Table of change in volume per atom, density of states near the Fermi level and distance to the site's neighbours for point defects in crystals that contain titanium

The following data cover 7 point defects in crystals that contain titanium. For each, the table gives the change in volume per atom, density of states near the Fermi level and distance to the site's neighbours, calculated with PBEsol in Quantum ESPRESSO.

```
crystal	crystal structure	defect	change in volume (%)	DOS within 0.4 eV of the Fermi level (states/eV per atom)	mean distance to neighbours (Å)
Ti	P6/mmm	5.56% Sc	1.5	1.152	2.884
Ti2Pd3Si2	R3m	W-doped, cell of 28 atoms	0.0	0.557	2.878
ZrHf2Ti4N7	I4mm	14.3% Cl	12.5	0.419	2.756
TiN	rock salt	B-doped, cell of 32 atoms	1.0	0.396	2.122
Ti3InN4	Pm-3m	O-doped, cell of 32 atoms	0.7	0.386	2.338
TiSi2	Fddd	Hf-doped, cell of 36 atoms	1.3	0.355	2.716
ZrHf2TiN4	Pmmm	Cl-doped, cell of 32 atoms	3.2	0.348	2.467
```

Of the crystals listed, Ti with 5.56% Sc has the largest distance to the site's neighbours, at 2.884 Å, and B-doped TiN has the smallest distance to the site's neighbours, at 2.122 Å. As a rule, crystals with a larger distance to the site's neighbours also have a higher density of states near the Fermi level, though the tendency is not strict. Compare Hf-doped TiSi2 with B-doped TiN: the distance to the site's neighbours of Hf-doped TiSi2 is larger (2.716 Å against 2.122 Å), while its density of states near the Fermi level is lower (0.355 states/eV per atom against 0.396 states/eV per atom). This runs against the tendency. The distance to the site's neighbours hardly differs between Ti with 5.56% Sc and W-doped Ti2Pd3Si2, at 2.884 Å and 2.878 Å. Their densities of states near the Fermi level, 1.152 states/eV per atom and 0.557 states/eV per atom, differ clearly. Of the crystals listed, 4 contain nitrogen. Their mean distance to the site's neighbours is 2.421 Å, while that of the others is 2.826 Å.